## Table: mean nearest-neighbour distance and density of states near the Fermi level, films with (100) faces

Below are 14 films with (100) faces with their mean nearest-neighbour distance and density of states near the Fermi level. All values were calculated in VASP 6.6.1 at the PBE level.

| crystal | crystal structure | film | mean nearest-neighbour distance (Å) | DOS within 0.2 eV of the Fermi level (states/eV per atom) |
|---|---|---|---|---|
| Sn(100) | I4_1/amd | 8.9 Å | 3.0583 | 0.532 |
| TiNb(100) | Cmmm | 6.5 Å | 2.7624 | 1.452 |
| Mg3Zn5Al2(100) | – | 8 Å, Al at the surface | 2.6763 | 0.359 |
| AlWBi(100) | I4mm | 5.3 Å | 2.6525 | 0.700 |
| WSiGe(100) | I4mm | 4.9 Å | 2.5286 | 0.484 |
| ZrTiSi2(100) | Pmn2_1 | 3.7 Å | 2.5229 | 0.743 |
| WP(100) | Pnma | 5.7 Å | 2.4392 | 0.547 |
| CoPtSiGe(100) | P2_1 | 9.6 Å | 2.3834 | 0.554 |
| GaNi2As(100) | Pmn2_1 | 5.2 Å | 2.3337 | 0.685 |
| VCoSi(100) | Pnma | 8.9 Å | 2.3317 | 0.852 |
| ScNi2Si2(100) | I4/mmm | 3.8 Å | 2.3080 | 0.705 |
| CoCuSi2(100) | Pmn2_1 | 5.1 Å | 2.2514 | 0.468 |
| Ni2PI(100) | Pmn2_1 | 3.5 Å | 2.1715 | 0.620 |
| LaNiBN(100) | P4/nmm | 5.6 Å | 1.8397 | 0.527 |

The mean nearest-neighbour distance does not follow the density of states near the Fermi level in any obvious way across these crystals.